### The mean nearest-neighbour distance, electron affinity and ionisation energy of films that contain hafnium

This table lists the mean nearest-neighbour distance, electron affinity and ionisation energy of 10 films that contain hafnium. All values were calculated with r2SCAN in VASP.

\begin{tabular}{lrrrrr}
\hline
crystal & crystal structure & film & mean nearest-neighbour distance (Å) & electron affinity (eV) & ionisation energy (eV) \\
\hline
HfO2(100) & P4\_2/nmc & 3.5 Å & 1.977 & 1.964 & 6.4 \\
K4HfCS6(010) & Imm2 & 11.3 Å & 2.378 & 3.007 & 5.1 \\
Hf2N2O(100) & C2/m & 4.4 Å & 2.029 & 3.119 & 5.0 \\
ZrHfO4(010) & Pc & 15.1 Å & 2.061 & 3.364 & 7.3 \\
HfSe(11-20) & WC type & 7.0 Å & 2.634 & 3.427 & 3.6 \\
HfSnO4(001) & P2\_1/c & 5.3 Å & 1.969 & 4.035 & 7.1 \\
ZrHfSe4(11-20) & R-3m & 4.9 Å & 2.617 & 4.719 & 4.9 \\
HfMoN2O2(110) & C2/m & 7.5 Å & 1.849 & 4.784 & 6.9 \\
ZrHfTi2O8(100) & Imm2 & 10.1 Å & 1.920 & 5.304 & 7.4 \\
HfSiO4(010) & Cmmm & 16.4 Å & 1.842 & 5.307 & 7.3 \\
\hline
\end{tabular}

A rough rule holds in this set. A larger mean nearest-neighbour distance tends to come with a lower ionisation energy. Treat it as a tendency only. Not every pair follows the trend. For ZrHfO4(010) the mean nearest-neighbour distance is 2.061 Å and the ionisation energy is 7.3 eV. For HfMoN2O2(110) they are 1.849 Å and 6.9 eV. So ZrHfO4(010) has the larger mean nearest-neighbour distance, but its ionisation energy is higher. Start with the extremes. HfSe(11-20) has the largest mean nearest-neighbour distance in the table, at 2.634 Å. HfSiO4(010) has the smallest, at 1.842 Å.